# Calculated band gaps for crystals of space group I-42d that contain tellurium

Below are band gaps of 9 crystals of space group I-42d that contain tellurium. They come from rSCAN calculations run in GPAW. Structure relaxation was done separately, with r2SCAN. The formula of each crystal fixes its mean atomic mass. The calculations play no part in it.

| crystal | band gap (eV) | mean atomic mass (u) |
|---|---|---|
| Hg2TeSe | 0.00 | 152 |
| Mg2TeSe | 2.96 | 64 |
| GaAuTe2 | 0.00 | 130 |
| KGaTe2 | 1.78 | 91 |
| Be2TeSe | 2.61 | 56 |
| Cd2TeSe | 0.98 | 108 |
| AlAgTe2 | 1.64 | 98 |
| GaAgTe2 | 0.70 | 108 |
| Al2TeC | 1.08 | 48 |

The mean atomic mass and the band gap tend to move in opposite directions. One exception involves Mg2TeSe and Al2TeC. Of the two, Mg2TeSe has the higher mean atomic mass, 64 u to 48 u. Its band gap, at 2.96 eV, is larger than the 1.08 eV of Al2TeC.